## Calculated values of gap between filled and empty levels and maximum atomic spin moment across hydrogen interstitials in crystals that contain nitrogen

This table summarises the gap between filled and empty levels and maximum atomic spin moment of 11 hydrogen interstitials in crystals that contain nitrogen. Each value comes from a PBEsol calculation run in VASP.

| crystal | crystal structure | defect | gap between filled and empty levels (eV) | max. spin moment of an atom (μB) |
|---|---|---|---|---|
| Al4GaInN6 | Cm | H interstitial, cell of 37 atoms | 0.00 | 0.16 |
| Si5GeN8 | Pm | H interstitial, cell of 29 atoms | 0.04 | 0.24 |
| AgCNO | R3m | H interstitial, cell of 33 atoms | 0.22 | 0.29 |
| Mg4Si3SnN8 | P-4 | H interstitial, cell of 33 atoms | 0.00 | 0.19 |
| ScAl2GaN4 | Pm | H interstitial, +3% biaxial strain in the (010) plane, cell of 33 atoms | 0.00 | 0.34 |
| AlN | P6_3/mmc | H interstitial, cell of 49 atoms | 0.43 | 0.22 |
| AlBN2 | P3m1 | H interstitial, −1% biaxial strain in the (0001) plane, cell of 37 atoms | 0.35 | 0.27 |
| GaAlN2 | P3m1 | H interstitial, cell of 37 atoms | 0.00 | 0.23 |
| V3Ga3N8 | Pm | H interstitial, cell of 29 atoms | 0.00 | 0.44 |
| LiSi2N3 | Cmc2_1 | H interstitial, cell of 37 atoms | 0.71 | 0.06 |
| BN | Cmc2_1 | H interstitial, +1.6% biaxial strain in the (11-20) plane, cell of 33 atoms | 0.84 | 0.33 |

Sorting by gap between filled and empty levels does not bring the maximum atomic spin moment into any recognisable order. The mean gap between filled and empty levels is 0.00 eV among the 4 crystals that contain gallium and 0.37 eV among the rest.